The table below lists the elastic constant C12 and Young's modulus of 15 crystals that contain gold, all calculated with r2SCAN in VASP 6.6.1.

| crystal | structure | C12 (GPa) | Young's modulus (GPa) |
|---|---|---|---|
| AuPt | R-3m | 168 | 130 |
| Au7W | Fm-3m | 166 | 54 |
| NiAu3 | Cu3Au type | 161 | 60 |
| Cu3Au | Cu3Au type | 140 | 148 |
| InAu3 | Cu3Au type | 121 | 42 |
| Ta3Au | Pm-3n | 114 | 210 |
| Au2O | Pn-3m | 112 | 15 |
| MgAu | CsCl type | 84 | 89 |
| LuAu | CsCl type | 79 | 121 |
| LaAu3 | P4/mmm | 73 | 35 |
| CdAu | WC type | 71 | 51 |
| YAu | CsCl type | 70 | 95 |
| GaAuTe2 | I-42d | 45 | 57 |
| Au2HgSiTe4 | I-42m | 44 | 43 |
| Ca6AuSiN2 | Fm-3m | 34 | 97 |

The Young's modulus ranges from 15 GPa for Au2O up to 210 GPa for Ta3Au. Sorting the crystals by elastic constant C12 leaves the Young's modulus scattered, so within this table the two are not clearly related. A similar elastic constant C12 does not guarantee a similar Young's modulus. For Ta3Au and Au2O the elastic constant C12 is 114 GPa and 112 GPa, but the Young's modulus is 210 GPa and 15 GPa.